We calculated the volume per atom and refractive index of 6 crystals that contain oxygen with PBEsol, using VASP, and collect the results here.

| crystal | structure | volume per atom (Å³) | long-wavelength refractive index |
|---|---|---|---|
| LaPO4 | I4_1/amd | 13.58 | 1.8 |
| BaTi2PbO6 | P4/mmm | 12.35 | 2.7 |
| GeSn3O8 | C222 | 12.93 | 2.1 |
| HfGeO4 | I4_1/amd | 11.50 | 2.1 |
| Ta2O5 | I4/mmm | 18.88 | 2.0 |
| CaCu2O2 | I4_1/amd | 12.87 | 2.6 |

The refractive index spans from 1.8 for LaPO4 to 2.7 for BaTi2PbO6. On the whole, a larger volume per atom goes with a lower refractive index, but not in every case. The trend does not hold for CaCu2O2 and HfGeO4. With 12.87 Å³ against 11.50 Å³, CaCu2O2 has the larger volume per atom, and still its refractive index, at 2.6, is higher than that of HfGeO4, at 2.1. The volume per atom of GeSn3O8 (12.93 Å³) is close to that of CaCu2O2 (12.87 Å³), yet their refractive index differs clearly, at 2.1 and 2.6.